Results for crystals that contain hafnium: basal-plane Drude plasma energy and density of states near the Fermi level

Calculations with PBEsol in VASP give the basal-plane Drude plasma energy and density of states near the Fermi level of 7 crystals that contain hafnium, collected in the table.

| crystal | structure | basal-plane Drude plasma energy (eV) | DOS within 0.2 eV of the Fermi level (states/eV per atom) |
|---|---|---|---|
| Hf2Al3Ni | R-3m | 3.348 | 0.89 |
| Hf2C | CdI2 type | 4.271 | 0.65 |
| HfCo2Si2 | I4/mmm | 3.714 | 0.51 |
| HfNbMo2C2 | P3m1 | 3.443 | 0.45 |
| HfVWC2 | R3m | 4.176 | 0.32 |
| ScHfN2 | R-3m | 6.747 | 0.22 |
| Hf3C2N | P-3m1 | 5.921 | 0.16 |

Among these crystals, the density of states near the Fermi level of Hf2Al3Ni is highest, at 0.89 states/eV per atom. That of Hf3C2N is lowest, at 0.16 states/eV per atom. In most cases, the density of states near the Fermi level is lower where the basal-plane Drude plasma energy is higher. Hf2C departs from this trend: its basal-plane Drude plasma energy of 4.271 eV exceeds the 3.443 eV of HfNbMo2C2, yet its density of states near the Fermi level of 0.65 states/eV per atom is higher than the 0.45 states/eV per atom of HfNbMo2C2.